Computed values: mean nearest-neighbour distance, electron affinity and ionisation energy of films that contain sulfur

The table covers 11 films that contain sulfur. Its columns give the mean nearest-neighbour distance, electron affinity and ionisation energy. Every value comes from a calculation with r2SCAN in VASP 6.6.1.

```
crystal	crystal structure	film	mean nearest-neighbour distance (Å)	electron affinity (eV)	ionisation energy (eV)
K2S(111)	antifluorite	4.2 Å	3.2081	0.89	3.2
Ca3SeS2(11-20)	P-6m2	6.0 Å	2.7214	2.30	4.5
BaTeS2(100)	P-42_1m	3.6 Å	2.6239	3.26	4.5
PbSnS2(010)	Amm2	8.1 Å	2.6230	3.95	5.4
Lu2S3(0001)	R-3c	12.0 Å	2.6149	4.82	7.5
Zn2CdSeS2(11-20)	P3m1	3.9 Å	2.3128	3.40	6.3
CuInS2(110)	I-42d	9.7 Å	2.3075	4.30	5.2
Li2S(11-20)	P6_3/mmc	9.7 Å	2.2993	1.49	5.3
PtS(101)	P4_2/mmc	9.0 Å	2.2718	5.06	5.6
BeS(110)	zinc blende	5.2 Å	2.0446	4.02	6.8
Ag2SO4(010)	Fddd	8.5 Å	1.7305	4.66	6.4
```

The ionisation energy tends to fall as the mean nearest-neighbour distance rises. It is mostly lower where the mean nearest-neighbour distance is larger. Check Lu2S3(0001) and PtS(101) for yourself. Lu2S3(0001) has the larger mean nearest-neighbour distance (2.6149 Å, against 2.2718 Å for PtS(101)), yet its ionisation energy (7.5 eV) is higher than that of PtS(101) (5.6 eV). Compare PbSnS2(010) and Lu2S3(0001). Their mean nearest-neighbour distance is close, at 2.6230 Å and 2.6149 Å. Their ionisation energy is far apart, at 5.4 eV and 7.5 eV.